The table below lists maximum atomic spin moment and gap between filled and empty levels for 11 point defects in crystals that contain silicon. All values were calculated with HSE06 in VASP. I took structures that had already been relaxed with PBE.

| crystal | crystal structure | defect | max. spin moment of an atom (μB) | gap between filled and empty levels (eV) |
|---|---|---|---|---|
| TiSi5C6 | P3m1 | 5.56% B | 0.265 | 0.00 |
| YNbSi2O8 | I-4m2 | 25% Ga | 0.134 | 0.00 |
| Zr2HfSiO8 | Cmm2 | Zr vacancy (site 2 of 2), cell of 23 atoms | 0.742 | 0.00 |
| ZrSiC2 | P3m1 | 16.7% Nb | 0.462 | 0.00 |
| SiGeO4 | Pnc2 | Ga-doped, cell of 24 atoms | 0.246 | 0.25 |
| HfSi3O8 | P2 | Si vacancy (site 3 of 3), cell of 23 atoms | 0.553 | 0.39 |
| Si2GeN4 | Pm | Ge vacancy (site 1 of 2), cell of 27 atoms | 0.613 | 0.94 |
| Si3Ge3N8 | P-6 | 11.1% Sb | 0.199 | 1.04 |
| Si5SnC6 | P3m1 | C interstitial, cell of 37 atoms | 0.382 | 1.13 |
| Hf3Si3N8 | R3 | 6.25% C | 0.394 | 2.35 |
| Si5GeN8 | Pm | N interstitial, cell of 29 atoms | 0.591 | 2.89 |

The largest maximum atomic spin moment belongs to the Zr vacancy in Zr2HfSiO8, with 0.742 μB. The smallest belongs to YNbSi2O8 with 25% Ga, with 0.134 μB. Sorting by maximum atomic spin moment doesn't bring the gap between filled and empty levels into any clear order. 3 crystals in the table contain hafnium. Their mean maximum atomic spin moment is 0.563 μB, against 0.361 μB for the others.